Here we collect calculated formation energy and density for 20 crystals of space group Pm that contain arsenic. The calculations used r2SCAN and were run in VASP. Calculations of this kind do not tell us whether all of these crystals can actually be made, and some of them exist only on paper.

```json
[
  {"crystal": "Al4AsP3", "formation energy (eV/atom)": -0.708, "density (g/cm³)": 2.719},
  {"crystal": "Zr2As3S12N", "formation energy (eV/atom)": -0.443, "density (g/cm³)": 2.947},
  {"crystal": "Al4SbAsP2", "formation energy (eV/atom)": -0.530, "density (g/cm³)": 3.284},
  {"crystal": "Al5InAs6", "formation energy (eV/atom)": -0.581, "density (g/cm³)": 4.082},
  {"crystal": "Al5GaSb4As2", "formation energy (eV/atom)": -0.348, "density (g/cm³)": 4.300},
  {"crystal": "Sc3AlGa4As8", "formation energy (eV/atom)": -0.646, "density (g/cm³)": 4.307},
  {"crystal": "Al3GaInAs5", "formation energy (eV/atom)": -0.533, "density (g/cm³)": 4.454},
  {"crystal": "Al3B5As8", "formation energy (eV/atom)": 0.060, "density (g/cm³)": 4.470},
  {"crystal": "ScAlGaInAs4", "formation energy (eV/atom)": -0.594, "density (g/cm³)": 4.511},
  {"crystal": "AlIn7AsP7", "formation energy (eV/atom)": -0.405, "density (g/cm³)": 4.598},
  {"crystal": "Al2In3AsP2N2", "formation energy (eV/atom)": -0.347, "density (g/cm³)": 4.801},
  {"crystal": "AlGa2SbAs2", "formation energy (eV/atom)": -0.396, "density (g/cm³)": 4.889},
  {"crystal": "Ga2In2SbAsP2", "formation energy (eV/atom)": -0.344, "density (g/cm³)": 5.088},
  {"crystal": "Al2GaIn5Sb2As6", "formation energy (eV/atom)": -0.352, "density (g/cm³)": 5.179},
  {"crystal": "Al2In2BiAs3", "formation energy (eV/atom)": -0.346, "density (g/cm³)": 5.375},
  {"crystal": "In6SbAs4P", "formation energy (eV/atom)": -0.345, "density (g/cm³)": 5.427},
  {"crystal": "AlIn5As5N", "formation energy (eV/atom)": -0.263, "density (g/cm³)": 5.528},
  {"crystal": "GaInAsN", "formation energy (eV/atom)": -0.112, "density (g/cm³)": 6.011},
  {"crystal": "BiSb2As5Te6", "formation energy (eV/atom)": 0.000, "density (g/cm³)": 6.357},
  {"crystal": "TaNbAs2", "formation energy (eV/atom)": -0.137, "density (g/cm³)": 8.783}
]
```

Looking at the density column, the largest value is 8.783 g/cm³ for TaNbAs2 and the smallest is 2.719 g/cm³ for Al4AsP3. The formation energy and the density tend to go together in this table: a higher formation energy usually comes with a higher density. The trend does not hold for Al3B5As8 and Al2In2BiAs3. The formation energy is 0.060 eV/atom for Al3B5As8 and -0.346 eV/atom for Al2In2BiAs3, while the density is 4.470 g/cm³ and 5.375 g/cm³ respectively, so the density of Al3B5As8 is lower. Averaged over the 14 crystals that contain aluminium, the density is 4.464 g/cm³. For the remaining crystals the mean is 5.769 g/cm³.